Calculated values of volume per atom and density for 20 crystals of four elements are collected in the table. All calculations used MACE-MPA-0 and were run in MACE.

```
crystal	structure	volume per atom (Å³)	density (g/cm³)
HfNb3WC5	R3m	11.404	10.21
TiTa3Nb4C4	P3m1	13.877	10.08
HfSnPb2O6	Fm-3m	14.157	9.47
BaTaNO2	P4/mmm	14.268	8.48
Cr4Mo4CN7	P3m1	9.237	7.89
HfTiSn2O6	Fm-3m	13.195	7.04
La3Al2FeO9	Cmmm	11.471	6.47
BiSbTe2S	Cm	33.920	6.05
Y2ScInN4	R3m	13.531	6.04
BaMgCd2O4	P4/mmm	15.643	5.98
La2TiAl3O9	Cmmm	10.614	5.74
NaNb2AgO6	R3	12.720	5.39
Mg4HfSnO8	P2/m	11.617	5.33
KLaTi2O6	Amm2	12.276	5.00
MnSbS2Br	C2/m	24.341	4.38
AlGaB2N4	P3m1	8.485	4.26
AlGa2In2P5	R3m	23.142	3.95
Cs4Si2AsP3	Cm	33.599	3.73
BaSrAl7Ga	Cm	22.713	3.54
MnFeS2O8	Amm2	12.661	3.31
```

At the top of the density scale stands HfNb3WC5 with 10.21 g/cm³, at the bottom MnFeS2O8 with 3.31 g/cm³. The volume per atom and the density show no clear relation in this table. Dividing the mean atomic mass in u by the volume per atom in Å³ and multiplying by 1.6605 yields the density in g/cm³. Crystals that contain carbon, 3 in number, average 9.39 g/cm³ in density, while the remainder average 5.54 g/cm³.